**Silicon-doped crystals: maximum gap near the Fermi level and maximum atomic spin moment**

The table below lists the maximum gap near the Fermi level and maximum atomic spin moment of 14 silicon-doped crystals, all calculated with PBEsol in GPAW 26.7.0.

| crystal | crystal structure | defect | max. gap near the Fermi level (eV) | max. spin moment of an atom (μB) |
|---|---|---|---|---|
| CdAs2O6 | P-31m | Si-doped, cell of 27 atoms | 2.3 | 0.062 |
| AlBP2 | – | Si-doped, sheet, cell of 32 atoms | 1.3 | 0.119 |
| RbKAs2F12 | P-1 | Si-doped, cell of 32 atoms | 5.2 | 0.126 |
| NaNO3 | R-3c | Si-doped, cell of 30 atoms | 3.0 | 0.143 |
| Na3AlP2 | Ibam | Si-doped, cell of 24 atoms | 0.9 | 0.165 |
| K4ZnP2 | R-3m | Si-doped, cell of 28 atoms | 0.5 | 0.165 |
| InAlN2 | P3m1 | Si-doped, cell of 36 atoms | 0.2 | 0.174 |
| AlAuAsBr | Cc | Si-doped, cell of 32 atoms | 0.7 | 0.178 |
| ScAl5N6 | Cm | Si-doped, cell of 36 atoms | 1.8 | 0.196 |
| AlCuCl4 | P-42c | Si-doped, cell of 24 atoms | 1.4 | 0.228 |
| AlB5N6 | R3 | Si-doped, cell of 48 atoms | 2.3 | 0.234 |
| Li3SbS3 | R-3 | Si-doped, cell of 28 atoms | 0.9 | 0.245 |
| AlBO3 | R-3c | Si-doped, cell of 40 atoms | 4.3 | 0.321 |
| AlFeBi2O6 | R3 | Si-doped, cell of 40 atoms | 0.6 | 3.868 |

There is no obvious tendency linking maximum atomic spin moment and maximum gap near the Fermi level among these crystals. The maximum gap near the Fermi level ranges from 0.2 eV for Si-doped InAlN2 up to 5.2 eV for Si-doped RbKAs2F12.